## Calculated substitution energy, distance to the site's neighbours and maximum gap near the Fermi level of bismuth-doped crystals

Using the unnamed code with HSE06, the substitution energy, distance to the site's neighbours and maximum gap near the Fermi level were calculated for 7 bismuth-doped crystals, and the results are collected below.

```
crystal      crystal structure                      defect  substitution energy (eV)  mean distance to neighbours (Å)  max. gap near the Fermi level (eV)
ZrSiO4                I4_1/amd  Bi-doped, cell of 48 atoms                     9.824                             2.02                               2.558
GeO2                    P3_121  Bi-doped, cell of 27 atoms                     3.919                             2.08                               2.278
TiO2                  I4_1/amd  Bi-doped, cell of 30 atoms                     8.624                             2.15                               1.884
TaNO                      C2/m  Bi-doped, cell of 48 atoms                     7.793                             2.18                               2.482
SrSc2O4                   Cmcm  Bi-doped, cell of 42 atoms                     7.320                             2.33                               3.392
SiS2                     I-42d  Bi-doped, cell of 48 atoms                     2.901                             2.57                               1.838
Zn2Sn2Sb3As                 C2  Bi-doped, cell of 32 atoms                     0.320                             2.82                               0.327
```

The highest substitution energy in the table belongs to Bi-doped ZrSiO4 (9.824 eV). The lowest belongs to Bi-doped Zn2Sn2Sb3As (0.320 eV). In general, the distance to the site's neighbours is smaller where the substitution energy is higher, although the trend is not strict. The tendency does not hold for Bi-doped TaNO compared with Bi-doped GeO2. Although the substitution energy of Bi-doped TaNO is higher, 7.793 eV as opposed to 3.919 eV, its distance to the site's neighbours of 2.18 Å is larger than the 2.08 Å of Bi-doped GeO2. The defects considered are neutral. Their energies are given for exchange of atoms with the pure elements.